Crystals of space group Cm that contain antimony: density and formation energy

CP2K was used to calculate density and formation energy at the PBE level for 14 crystals of space group Cm that contain antimony, and the table reports the values obtained.

| crystal | density (g/cm³) | formation energy (eV/atom) |
|---|---|---|
| Ga3In3Sb5N | 5.5 | −0.0346 |
| GeSnSb2Te3Se2 | 5.7 | −0.1596 |
| AlIn2Sb2As | 4.9 | −0.1628 |
| Ga3In3Sb5P | 5.2 | −0.1628 |
| Ga3In3Sb5As | 5.3 | −0.1683 |
| AlGa2Sb3 | 4.8 | −0.1705 |
| AlGa3InSb4As | 5.0 | −0.1828 |
| Al3In3Sb4As2 | 4.7 | −0.1871 |
| GeSnSb2TeSe4 | 5.5 | −0.2127 |
| GeSnSb2Se5 | 5.3 | −0.2504 |
| Al3Sb2P | 3.7 | −0.2970 |
| Ga4SbAs2P | 4.9 | −0.2993 |
| AlGa5SbP5 | 4.0 | −0.4054 |
| Al4SbAs3 | 3.7 | −0.4058 |

Formation energy ranges from −0.4058 eV/atom for Al4SbAs3 to −0.0346 eV/atom for Ga3In3Sb5N. Crystals with a higher density mostly have a higher formation energy as well. Compare GeSnSb2TeSe4 (density 5.5 g/cm³, formation energy −0.2127 eV/atom) with AlIn2Sb2As (density 4.9 g/cm³, formation energy −0.1628 eV/atom). Here the crystal with the higher density has the lower formation energy. Series with one element varied down a group: Ga3In3Sb5N −0.0346 eV/atom, Ga3In3Sb5P −0.1628 eV/atom, Ga3In3Sb5As −0.1683 eV/atom. The formation energy decreases at each step.